Density, formation energy and lattice parameter a of crystals of the CsCl type

The density, formation energy and lattice parameter a of 17 crystals of the CsCl type were calculated with MACE-MPA-0 in MACE, and the results are collected in the following table.

```
crystal  density (g/cm³)  formation energy (eV/atom)   a (Å)
CoPt                15.4                        0.08  3.0155
TaRu                14.7                       −0.28  3.1678
TiPt                12.5                       −0.79  3.1832
LiAu                11.0                       −0.54  3.1336
CoRh                10.3                        0.18  2.9618
CuPd                10.2                       −0.13  3.0230
FePd                 9.4                        0.06  3.0618
InNi                 9.2                       −0.10  3.1482
ThSi                 8.9                       −0.43  3.6424
ZrPd                 8.7                       −0.59  3.3595
GaNi                 8.6                       −0.37  2.9179
AlPd                 7.7                       −0.88  3.0619
TiMo                 7.5                       −0.04  3.1660
FeSi                 6.9                       −0.52  2.7295
CaTl                 6.8                       −0.45  3.9002
TiZn                 6.1                       −0.19  3.1389
AlNi                 5.9                       −0.66  2.8846
```

The formation energy does not follow the lattice parameter a in any obvious way here.